### Crystals of space group R3m that contain oxygen: band gaps

Using GPAW with WC, we calculated the band gaps of 11 crystals of space group R3m that contain oxygen. Here are the numbers. We took structures that had already been relaxed with PBE. The mean atomic mass column is derived from the formula alone and is not part of the computed results.

| crystal | mean atomic mass (u) | band gap (eV) |
|---|---|---|
| Zn3Al2O6 | 31.46 | 1.5 |
| SrTiO3 | 36.70 | 2.1 |
| BaTiO3 | 46.64 | 2.6 |
| Ca2ZrHfO6 | 44.59 | 3.6 |
| CaTiO3 | 27.19 | 2.4 |
| Ga6BiPO14 | 40.10 | 0.9 |
| Ga3PO7 | 32.01 | 3.0 |
| KNbO3 | 36.00 | 2.4 |
| Zn3Ga2O6 | 39.23 | 0.8 |
| Ga3BiO7 | 48.19 | 0.4 |
| PbTiO3 | 60.61 | 2.4 |

Comparing the band gap with the mean atomic mass across the table shows no clear pattern.